## Calculated density, shear modulus and minimum optical phonon frequency for crystals that contain indium

Let us work through a set of 11 crystals that contain indium. Their density, shear modulus and minimum optical phonon frequency were calculated with MACE 0.3.16 at the MACE-MPA-0+D3(BJ) level and are listed below.

```
crystal,density (g/cm³),shear modulus (GPa),min. optical phonon at Γ (cm⁻¹)
LiInS2 (R-3m),4.263,42.1,156
GaInS2 (P3m1),4.264,19.4,23
InSe (P6_3/mmc),5.301,14.2,16
ScZnInO4 (R3m),5.346,49.0,77
In8As7P (I-42m),5.400,21.4,49
In7As2P3N2 (Cm),5.525,26.7,45
Ga2InSb2As (Cm),5.543,22.4,36
InCuI2Br2 (P2/m),5.544,8.3,-47
GaIn3Sb4 (Pm),5.650,19.8,32
YInCO (P6_3mc),5.976,52.7,48
ScIn3O6 (R3),6.347,66.2,128
```

Now compare shear modulus with minimum optical phonon frequency. On the whole, the crystals with a higher shear modulus are also the ones whose minimum optical phonon frequency is higher. A departure from this is found for In7As2P3N2 and In8As7P. Although the shear modulus of In7As2P3N2 is higher (26.7 GPa versus 21.4 GPa), its minimum optical phonon frequency is lower (45 cm⁻¹ versus 49 cm⁻¹). If we sort by minimum optical phonon frequency, LiInS2 comes out on top with 156 cm⁻¹ and InCuI2Br2 ends up last with -47 cm⁻¹. Look at the signs in the phonon table. Any negative entry is how an imaginary frequency is written, and an imaginary frequency tells us the structure is not stable in this form.